Computed change in volume per atom and substitution energy of point defects in crystals that contain manganese

For this part of the report, 7 point defects in crystals that contain manganese were calculated with PBEsol in Quantum ESPRESSO, and their change in volume per atom and substitution energy are given in the table.

```
crystal   crystal structure                      defect  change in volume (%)  substitution energy (eV)
Ca2Mn3O8               C2/m  Cr-doped, cell of 26 atoms                   0.4                     -0.45
MnAlFe2             Heusler   W-doped, cell of 32 atoms                   1.6                     -0.38
MnAl6                  Cmcm  Ti-doped, cell of 28 atoms                   3.6                      1.25
MnAu              CsCl type  Cr-doped, cell of 32 atoms                  -0.7                      1.42
LiMnPO4                 I-4  Cu-doped, cell of 35 atoms                  -1.7                      2.08
MnO                    R-3m   N-doped, cell of 28 atoms                  -1.6                      2.42
NbMnO4                 Cmmm  Ru-doped, cell of 36 atoms                  -5.2                      4.78
```

The change in volume per atom ranged from -5.2 % for Ru-doped NbMnO4 to 3.6 % for Ti-doped MnAl6. Crystals with a larger change in volume per atom tended to have a lower substitution energy.

Ti-doped MnAl6 and Cr-doped Ca2Mn3O8 went against this. With 3.6 %, Ti-doped MnAl6 had a larger change in volume per atom than Cr-doped Ca2Mn3O8, which had 0.4 %. Even so, the substitution energy of Ti-doped MnAl6, 1.25 eV, was higher than that of Cr-doped Ca2Mn3O8, -0.45 eV. Splitting the table into the 4 crystals that contain oxygen and the rest gave a mean change in volume per atom of -2.0 % for the first group and 1.5 % for the second.